Table of minimum optical phonon frequency and density, crystals that contain lead

Below are minimum optical phonon frequency and density of 10 crystals that contain lead. The values come from MACE-MPA-0 calculations run in MACE 0.3.16.

\begin{tabular}{lrrr}
\hline
crystal & structure & min. optical phonon at Γ (cm⁻¹) & density (g/cm³) \\
\hline
Ti2SiPb3O9 & P4/mmm & -332 & 8.2 \\
Li2Nb2PbO7 & I4/mmm & -143 & 5.8 \\
Ti2SnPbS6 & P4/mmm & -138 & 4.8 \\
SrNbCrPbO6 & F-43m & -122 & 6.8 \\
SrAl2PbO6 & Imm2 & -87 & 6.6 \\
Nb2Sn2Pb4O13 & Imm2 & -66 & 7.7 \\
Mn2PbTe2Se & Imm2 & 12 & 5.2 \\
ZnAu2Sn2Pb & R3m & 22 & 9.9 \\
Ge7Pb & Pmm2 & 35 & 5.8 \\
SrPbSe2 & R-3m & 46 & 6.1 \\
\hline
\end{tabular}

ZnAu2Sn2Pb has the highest density, 9.9 g/cm³. Ti2SnPbS6 has the lowest, 4.8 g/cm³. In this set, density does not follow minimum optical phonon frequency in any clear way.

Read a negative number in the phonon table as an imaginary frequency. A mode of this kind shows that the structure is not stable in this arrangement. Whether all of these crystals can be made is not settled by calculations of this kind. Some are known only on paper.